Transverse speed of sound, elastic constant C12, longitudinal speed of sound and mean nearest-neighbour distance of crystals of three elements

For each of 13 crystals of three elements, the following table gives the transverse speed of sound, elastic constant C12, longitudinal speed of sound and mean nearest-neighbour distance as calculated with SevenNet-l3i5 in SevenNet.

| crystal | structure | transverse speed of sound (km/s) | C12 (GPa) | longitudinal speed of sound (km/s) | mean nearest-neighbour distance (Å) |
|---|---|---|---|---|---|
| Sc2CdTe4 | I-4 | 1.33 | 17.7 | 2.7 | 2.818 |
| Cu6PdSn | P4/mmm | 1.95 | 108.1 | 4.4 | 2.644 |
| Al4CoIr2 | R-3m | 2.23 | 150.5 | 5.1 | 2.542 |
| Al2Co3Cu3 | R-3m | 2.33 | 145.6 | 5.6 | 2.436 |
| GaNi6Sn | P-6m2 | 2.41 | 143.9 | 5.2 | 2.528 |
| Co3Ni2Pd5 | P3m1 | 2.44 | 158.1 | 5.1 | 2.566 |
| VCo3N | Pm-3m | 2.85 | 179.9 | 6.2 | 2.008 |
| Ta2MoN3 | P-6m2 | 3.12 | 297.4 | 6.2 | 2.196 |
| WMoN2 | P-3m1 | 3.15 | 246.7 | 6.3 | 2.198 |
| Zn3Al2O6 | R3m | 3.32 | 146.7 | 7.0 | 1.947 |
| Nb4CN3 | Pm-3m | 3.32 | 163.3 | 7.2 | 2.231 |
| Sc5AlN6 | P31m | 4.01 | 145.3 | 7.8 | 2.055 |
| Si5SnC6 | P31m | 5.40 | 144.0 | 9.4 | 1.911 |

In most cases, a higher longitudinal speed of sound goes together with a smaller mean nearest-neighbour distance. Compared with VCo3N, Nb4CN3 has a higher longitudinal speed of sound (7.2 km/s vs. 6.2 km/s) and still a larger mean nearest-neighbour distance (2.231 Å vs. 2.008 Å), contrary to the trend. Sc5AlN6 and Zn3Al2O6 provide a further exception: with 7.8 km/s, the longitudinal speed of sound of Sc5AlN6 is higher than the 7.0 km/s of Zn3Al2O6, while the mean nearest-neighbour distance of Sc5AlN6, at 2.055 Å, is larger than that of Zn3Al2O6 (1.947 Å). With 2.818 Å, Sc2CdTe4 shows the largest mean nearest-neighbour distance in the table, while the smallest mean nearest-neighbour distance, 1.911 Å, belongs to Si5SnC6.